For 6 films with (111) faces, the mean nearest-neighbour distance and surface energy were calculated with MACE-MPA-0 using MACE, and the results are given in the table.

```
crystal	crystal structure	film	mean nearest-neighbour distance (Å)	surface energy (J/m²)
Fe3Pd(111)	Cu3Au type	6.5 Å	2.57	1.7
AlCo3(111)	Cu3Au type	4.1 Å	2.45	1.9
Mg2Ge(111)	antifluorite	11.0 Å	2.73	0.7
Fe3Ge(111)	Cu3Au type	8.3 Å	2.52	1.6
Mn(111)	fcc	10.1 Å	2.50	2.2
Ni3Pt(111)	Cu3Au type	8.3 Å	2.54	1.9
```

Across the table, a larger mean nearest-neighbour distance mostly coincides with a lower surface energy. The tendency does not hold for Fe3Pd(111) and Fe3Ge(111). With a mean nearest-neighbour distance of 2.57 Å, Fe3Pd(111) exceeds Fe3Ge(111) (2.52 Å), but its surface energy, 1.7 J/m², is higher than that of Fe3Ge(111), 1.6 J/m². Values of the mean nearest-neighbour distance range from 2.45 Å for AlCo3(111) to 2.73 Å for Mg2Ge(111).